### Crystals that contain barium, transverse speed of sound and elastic constant C44

This table lists the transverse speed of sound and elastic constant C44 of 19 crystals that contain barium, which I calculated with PET-OMat-S in UPET.

| crystal | structure | transverse speed of sound (km/s) | C44 (GPa) |
|---|---|---|---|
| BaSc2Zr | P-6m2 | 1.589 | 4.73 |
| BaTe | rock salt | 1.801 | 10.77 |
| BaCuGe3 | I4mm | 2.107 | 38.82 |
| Ba2HgTeO6 | Fm-3m | 2.109 | 36.70 |
| BaCu2S2 | I4/mmm | 2.386 | 30.22 |
| Ba3SrO4 | Pm-3m | 2.626 | 36.32 |
| Ba2ZnTeO6 | Fm-3m | 2.714 | 79.02 |
| Ba2LaNbO6 | Fm-3m | 2.716 | 27.31 |
| Ba2CaSi6 | P-3m1 | 3.005 | 46.47 |
| BaRuO3 | cubic perovskite | 3.135 | 77.38 |
| BaSrMgReO6 | F-43m | 3.200 | 77.75 |
| Ba2TaRuO6 | P4/mmm | 3.338 | 80.94 |
| BaSiBH | P3m1 | 3.484 | 68.90 |
| Ba2TiSnO6 | P4mm | 3.610 | 91.33 |
| Ba2YNbO6 | Fm-3m | 3.612 | 66.10 |
| BaZrGa2O6 | P4/mmm | 3.675 | 90.80 |
| Ba2NbFeO6 | P4/mmm | 3.767 | 92.73 |
| BaSrZr2O6 | P4/mmm | 3.980 | 76.62 |
| BaSrZr2O6 | Fm-3m | 4.017 | 79.89 |

Of all the crystals here, BaSrZr2O6 (Fm-3m) has the highest transverse speed of sound (4.017 km/s) and BaSc2Zr the lowest transverse speed of sound (1.589 km/s). On the whole, a higher elastic constant C44 goes with a higher transverse speed of sound in this table. Against this tendency, the transverse speed of sound of Ba2ZnTeO6 (2.714 km/s) is lower than that of Ba2YNbO6 (3.612 km/s), although Ba2ZnTeO6 has a higher elastic constant C44 (79.02 GPa against 66.10 GPa). The tendency likewise fails for Ba2TaRuO6 against BaSrZr2O6 (P4/mmm). The elastic constant C44 is higher for Ba2TaRuO6 (80.94 GPa) than for BaSrZr2O6 (P4/mmm) (76.62 GPa), while the transverse speed of sound is lower for Ba2TaRuO6 (3.338 km/s) than for BaSrZr2O6 (P4/mmm) (3.980 km/s). With elastic constant C44 values of 79.02 GPa and 79.89 GPa, Ba2ZnTeO6 and BaSrZr2O6 (Fm-3m) are almost alike in this respect. Their transverse speed of sound values, 2.714 km/s and 4.017 km/s, are not.